The table below gives the density and mean nearest-neighbour distance of 6 crystals that contain zirconium, all calculated with RPBE in GPAW.

```
crystal,density (g/cm³),mean nearest-neighbour distance (Å)
ZrSi2GeO8 (Cmm2),4.85,1.85
K2ZrAlBO6 (R3m),2.97,1.85
ZrO2 (I4_1/amd),4.63,2.09
ZrTiPb2O6 (I4/m),7.86,2.16
ZrHfTi2Si4 (Pm),5.97,2.56
ZrRu (CsCl type),9.00,2.85
```

At one end of the range stands ZrRu, with a density of 9.00 g/cm³. At the other stands K2ZrAlBO6, with 2.97 g/cm³. On the whole, the mean nearest-neighbour distance is larger where the density is higher. Compared with ZrO2, ZrSi2GeO8 has the higher density (4.85 g/cm³ against 4.63 g/cm³) and yet the smaller mean nearest-neighbour distance (1.85 Å against 2.09 Å).